# Table of lattice parameter a, density, formation energy and lattice parameter b for crystals of space group Ccce

This entry collects the lattice parameter a, density, formation energy and lattice parameter b of 12 crystals of space group Ccce. The values are results of PET-MAD-S 1.6 calculations performed with UPET.

| crystal | a (Å) | density (g/cm³) | formation energy (eV/atom) | b (Å) |
|---|---|---|---|---|
| PtPb4 | 6.70 | 12.1 | −0.17 | 12.548 |
| AuPb4 | 6.88 | 11.5 | −0.06 | 12.506 |
| AuBi4 | 6.85 | 11.5 | 0.08 | 12.909 |
| PdPb4 | 6.72 | 11.1 | −0.16 | 12.403 |
| IrSn4 | 6.35 | 9.5 | −0.15 | 11.508 |
| Cd4Au | 5.81 | 9.5 | −0.05 | 12.994 |
| PtSn4 | 6.43 | 9.3 | −0.22 | 11.618 |
| PtGe4 | 5.89 | 9.0 | −0.05 | 10.311 |
| AuSn4 | 6.53 | 8.7 | 0.03 | 12.005 |
| PdSn4 | 6.45 | 8.0 | −0.15 | 11.687 |
| In4Cu | 6.19 | 7.5 | −0.02 | 12.131 |
| AuSi4 | 5.50 | 6.4 | 0.38 | 10.412 |

- The values of lattice parameter a lie between 5.50 Å, found for AuSi4, and 6.88 Å, found for AuPb4.
- As a rule, the lattice parameter a and the density rise together in this table, although individual crystals may depart from this.
- An exception is found in PdSn4 and Cd4Au. The lattice parameter a of PdSn4 is larger (6.45 Å against 5.81 Å), but its density, at 8.0 g/cm³, is lower than that of Cd4Au, at 9.5 g/cm³.
- Averaged over the 3 crystals that contain lead, the lattice parameter a amounts to 6.77 Å. For the others, the average is 6.22 Å.
- A steady rise in the lattice parameter a is seen as one element moves down its group: PtGe4 5.89 Å, PtSn4 6.43 Å, PtPb4 6.70 Å.